For 7 films that contain tellurium, the work function and mean nearest-neighbour distance were calculated with PBE using GPAW 26.7.0. The values are given below.

```
crystal          crystal structure    film  work function (eV)  mean nearest-neighbour distance (Å)
CrFeTe2(010)                  Imm2  17.1 Å                 4.6                                2.634
MnFeTe2(10-10)               P-3m1  10.8 Å                 4.6                                2.602
CrTe(10-10)              NiAs type   3.6 Å                 4.6                                2.805
PdTe2(10-10)             CdI2 type  14.2 Å                 4.8                                2.680
Pb3Te2Se(11-20)              P-3m1   6.8 Å                 4.4                                3.096
InTe(10-10)              NiAs type   3.7 Å                 4.1                                2.998
HgSbTe2(11-20)               P-6m2   7.7 Å                 4.5                                2.894
```

- The largest work function in the table is found for PdTe2(10-10) (4.8 eV), and the smallest work function for InTe(10-10) (4.1 eV).
- A larger work function mostly goes together with a smaller mean nearest-neighbour distance in this table.
- An exception is found for PdTe2(10-10) and MnFeTe2(10-10): PdTe2(10-10) has the larger work function of the two (4.8 eV against 4.6 eV), yet its mean nearest-neighbour distance is larger (2.680 Å against 2.602 Å).